Listed are 11 point defects in crystals that contain tellurium together with their distance to the site's neighbours, maximum gap near the Fermi level and substitution energy. The numbers come from calculations with PBEsol, run in GPAW 26.7.0.

\begin{tabular}{lrrrrr}
\hline
crystal & crystal structure & defect & mean distance to neighbours (Å) & max. gap near the Fermi level (eV) & substitution energy (eV) \\
\hline
BeTe & zinc blende & Se-doped, cell of 32 atoms & 2.27 & 1.8 & -0.7 \\
Zn6TeSeS4 & R3 & Al-doped, cell of 24 atoms & 2.39 & 1.3 & 1.0 \\
ZnTe & zinc blende & Sb-doped, cell of 32 atoms & 2.56 & 1.2 & 1.4 \\
Ga7Te10 & R32 & Sb-doped, cell of 34 atoms & 2.63 & 0.8 & 0.8 \\
MgCdTe2 & R3m & Zn-doped, −2\% biaxial strain in the (0001) plane, cell of 28 atoms & 2.63 & 1.3 & 0.9 \\
AlCuTe2 & I-42d & Ga-doped, cell of 32 atoms & 2.64 & 0.9 & 0.2 \\
Ge2TeS & Cm & C-doped, cell of 32 atoms & 2.81 & 0.3 & 3.8 \\
GeBi2Te4 & – & Ti-doped, sheet, cell of 28 atoms & 2.82 & 0.3 & -0.7 \\
GeSb2Te3Se & – & I-doped, sheet, cell of 28 atoms & 3.02 & 0.7 & -0.2 \\
Ge2TeSe & R3m & I-doped, cell of 32 atoms & 3.08 & 0.3 & 0.4 \\
SnSb2Te4 & – & Bi-doped, sheet, cell of 28 atoms & 3.14 & 0.4 & 0.7 \\
\hline
\end{tabular}

The distance to the site's neighbours spans a range from 2.27 Å for Se-doped BeTe up to 3.14 Å for Bi-doped SnSb2Te4, which mark the smallest and largest values in the set. Crystals with a larger distance to the site's neighbours tend to have a smaller maximum gap near the Fermi level, though the trend has exceptions.

There are exceptions, I-doped GeSb2Te3Se among them. Its distance to the site's neighbours (3.02 Å) is larger than that of C-doped Ge2TeS (2.81 Å), while its maximum gap near the Fermi level (0.7 eV) is larger than that of C-doped Ge2TeS (0.3 eV). The same kind of exception appears for Bi-doped SnSb2Te4 and Ti-doped GeBi2Te4. The distance to the site's neighbours of Bi-doped SnSb2Te4 is larger (3.14 Å against 2.82 Å for Ti-doped GeBi2Te4), and still its maximum gap near the Fermi level is larger, with 0.4 eV compared with 0.3 eV. For the 4 entries that contain germanium, the distance to the site's neighbours averages 2.93 Å. For all other entries the average is 2.61 Å. The defects are neutral, and their energies are for atoms exchanged with the pure elements.